Each row is one of 7 crystals that contain aluminium, and the columns give its mean nearest-neighbour distance, shear modulus, elastic constant C12 and elastic constant C44 as calculated with PW91 using VASP 6.6.1.

| crystal | structure | mean nearest-neighbour distance (Å) | shear modulus (GPa) | C12 (GPa) | C44 (GPa) |
|---|---|---|---|---|---|
| AlRu | CsCl type | 2.60 | 105.0 | 148.5 | 121.7 |
| AlB2N3 | I-4m2 | 1.65 | 222.3 | 40.1 | 242.1 |
| AlCo | CsCl type | 2.47 | 107.9 | 131.0 | 138.2 |
| AlGa2As3 | I-4m2 | 2.48 | 40.7 | 21.5 | 51.2 |
| AlB2As3 | I-4m2 | 2.18 | 74.9 | 24.9 | 83.5 |
| AlFe | CsCl type | 2.49 | 100.1 | 136.7 | 138.3 |
| AlGa2Sb3 | I-4m2 | 2.69 | 28.9 | 16.4 | 35.8 |

The highest elastic constant C12 in the table belongs to AlRu (148.5 GPa), the lowest to AlGa2Sb3 (16.4 GPa). As a rule, the higher the elastic constant C44, the higher the elastic constant C12, though not without exceptions. An exception is AlB2N3: its elastic constant C44 is higher than that of AlRu (242.1 GPa against 121.7 GPa), yet its elastic constant C12 is lower (40.1 GPa against 148.5 GPa).